Exercise: volume per atom and density for a set of crystals that contain sodium

Consider the following 16 crystals that contain sodium. Their volume per atom and density were calculated using UPET at the PET-OMat-S level, and the results are given in the table. The mean atomic mass is not a result of the calculations. It follows directly from the chemical formula.

```
crystal            structure  mean atomic mass (u)  volume per atom (Å³)  density (g/cm³)
Na2HfCoO4               C2/m                 43.42                11.790            6.116
NaNbO3      cubic perovskite                 32.78                12.873            4.228
Na2SO4                  Fddd                 20.29                13.130            2.566
Na2VO3                Cmc2_1                 24.15                14.502            2.765
NaSrLaWO6              F-43m                 52.94                15.835            5.551
K2NaScF6              P4/mmm                 26.01                16.093            2.684
Cs2NaCoF6              Fm-3m                 46.17                16.877            4.543
Na4VO4                   I-4                 22.99                18.017            2.119
NaLiS2                  C2/m                 23.51                19.233            2.030
NaLiH2S2                Pccm                 16.01                19.303            1.377
Na2Pt               P6_3/mmc                 80.35                21.663            6.160
NaLiAu2Te2             P-3m1                113.18                26.186            7.177
NaAg3Cl4               P-43m                 61.05                28.330            3.578
Na3VP2Cl2               Fmm2                 31.59                28.705            1.828
NaPbSb                P4/nmm                117.32                34.633            5.625
NaSr2SiI                P4mm                 70.64                43.963            2.668
```

As a general tendency, where the density is higher, the mean atomic mass is higher too. Compare Na2HfCoO4 with NaSr2SiI. The density of Na2HfCoO4 is higher (6.116 g/cm³ against 2.668 g/cm³), while its mean atomic mass is lower (43.42 u against 70.64 u). The lower density of NaSr2SiI compared with Na2HfCoO4, despite its heavier atoms, comes from its larger volume per atom, 43.963 Å³ against 11.790 Å³. Density is mean atomic mass over volume per atom, so nothing more is needed to explain it. Likewise, Na2SO4 has a higher density than Na3VP2Cl2 (2.566 g/cm³ and 1.828 g/cm³ respectively), while its mean atomic mass is lower (20.29 u and 31.59 u). Even with its heavier atoms, Na3VP2Cl2 is less dense than Na2SO4. This is explained entirely by the volume per atom, 28.705 Å³ for Na3VP2Cl2 compared with 13.130 Å³ for Na2SO4, because density equals mean atomic mass over volume per atom. Of the crystals listed, 3 contain sulfur. Their mean density is 1.991 g/cm³, against 4.234 g/cm³ for the others. Looking down the density column, the values run from 1.377 g/cm³ for NaLiH2S2 up to 7.177 g/cm³ for NaLiAu2Te2.